**Ionisation energy, electron affinity and band gap of selected films with (11-20) faces**

Using r2SCAN within the unnamed code, we calculated the ionisation energy, electron affinity and band gap of 8 films with (11-20) faces. The results are collected in the table. The geometries used here were obtained from an earlier relaxation with LDA.

```
crystal           crystal structure              film  ionisation energy (eV)  electron affinity (eV)  band gap (eV)
SiGe3(11-20)                    R3m  11.8 Å, H-capped                    4.51                     3.4           1.15
Hg2AsI(11-20)                   R3m             8.9 Å                    5.28                     3.7           1.54
Al2InBSb4(11-20)                R3m             4.2 Å                    5.24                     3.7           1.50
In2S3(11-20)                    R-3             9.7 Å                    6.83                     5.2           1.65
In4As3N(11-20)                  R3m             6.1 Å                    5.08                     4.4           0.70
MgSiO3(11-20)                   R-3             9.4 Å                    7.00                     2.5           4.52
MgSnN2(11-20)                   R3m             6.7 Å                    5.20                     4.5           0.69
Ga5AsP2N2(11-20)                R3m             3.6 Å                    5.87                     3.4           2.52
```

A larger band gap is, for the most part, accompanied by a higher ionisation energy. This tendency is not without exceptions. Although SiGe3(11-20) has the larger band gap (1.15 eV against 0.69 eV for MgSnN2(11-20)), its ionisation energy of 4.51 eV is lower than that of MgSnN2(11-20), 5.20 eV. Among the crystals considered, MgSiO3(11-20) has the highest ionisation energy (7.00 eV), while SiGe3(11-20) has the lowest (4.51 eV).